Table of densities of states near the Fermi level for crystals that contain zirconium

The table lists the densities of states near the Fermi level of 7 crystals that contain zirconium, calculated with PBE in Quantum ESPRESSO. The geometry of each crystal was taken from a previous relaxation with PBEsol. Note on the mass column: these values follow from the formulas and are not calculated results.

| crystal | DOS within 0.2 eV of the Fermi level (states/eV per atom) | mean atomic mass (u) |
|---|---|---|
| Zr2W3N5 (I4/mmm) | 0.551 | 80 |
| Zr4HfN5 (I4/m) | 0.319 | 61 |
| ZrSi4Ge5 (I-4m2) | 0.264 | 57 |
| Zr5As3C2 (R-3m) | 0.334 | 70 |
| ZrTi2PtSi4 (Pm) | 0.577 | 62 |
| Zr4WC5 (R-3m) | 0.240 | 61 |
| ZrTaWC3 (P3m1) | 0.341 | 82 |

The density of states near the Fermi level ranges from 0.240 states/eV per atom for Zr4WC5 to 0.577 states/eV per atom for ZrTi2PtSi4. The density of states near the Fermi level mostly follows the mean atomic mass: crystals with a higher mean atomic mass generally show a higher density of states near the Fermi level. Not every pair follows the tendency. ZrTaWC3 has the higher mean atomic mass (82 u, compared with 62 u for ZrTi2PtSi4), yet its density of states near the Fermi level is lower (0.341 states/eV per atom, compared with 0.577 states/eV per atom). Compare ZrTi2PtSi4 and Zr4WC5. With a mean atomic mass of 62 u and 61 u, they are almost alike in this respect, yet the density of states near the Fermi level is 0.577 states/eV per atom for ZrTi2PtSi4 and 0.240 states/eV per atom for Zr4WC5.